For 17 crystals that contain nickel we ran MACE-MPA-0 calculations in MACE 0.3.16. The table shows the resulting elastic constant C33, maximum zone-centre phonon frequency without LO shift, Debye temperature and elastic constant C11. Keep in mind that not every crystal listed here has necessarily been made. Some are known only from calculations, and these calculations cannot show whether they can be made.

```
crystal	C33 (GPa)	max. phonon at Γ, no LO shift (cm⁻¹)	elastic Debye temperature (K)	C11 (GPa)
Ni3PdSi4 (R3)	242.45	347.87	401.52	244.4
Ni3IrSi8 (R-3m)	253.74	333.09	374.29	207.2
Al3NiAg (R3m)	155.71	295.78	327.91	132.7
TaCoNi3Ge (P3m1)	294.25	286.47	340.74	336.5
La2GaNi8Cu (P-6m2)	232.90	276.46	347.83	188.2
Ni3Pd (R-3m)	352.25	272.03	433.62	335.0
Al2NiAg (R-3m)	215.10	269.54	328.40	144.1
Zn2Ni5Cu (I4/mmm)	190.06	264.83	401.28	261.7
CoNi3Cu4 (R3m)	302.07	264.09	419.60	296.8
Ni2SbAs (P-6m2)	183.88	260.35	325.93	187.7
Ni2Pd (CdI2 type)	330.16	257.47	405.96	312.3
Co4Ni3Cu (P-4m2)	300.28	256.15	509.36	292.9
FeCo2Ni4Pt (P4mm)	285.95	236.85	438.49	288.0
Co3Ni (P4/mmm)	324.02	236.19	521.83	382.7
CdCoNiGe (P4mm)	176.52	208.42	322.99	190.9
NiRuGe4 (R-3m)	180.22	188.20	247.38	150.3
NiAuBi2 (P-3m1)	115.39	161.10	174.41	112.6
```

On the whole, a higher elastic constant C33 goes with a higher elastic constant C11 in this table. Expect some exceptions. Compare Al2NiAg with CdCoNiGe: Al2NiAg has a higher elastic constant C33 (215.10 GPa versus 176.52 GPa), and still its elastic constant C11 of 144.1 GPa is lower than the 190.9 GPa of CdCoNiGe. Crystals that contain cobalt (6 of them) have a mean elastic constant C11 of 298.0 GPa, whereas the other crystals average 206.9 GPa.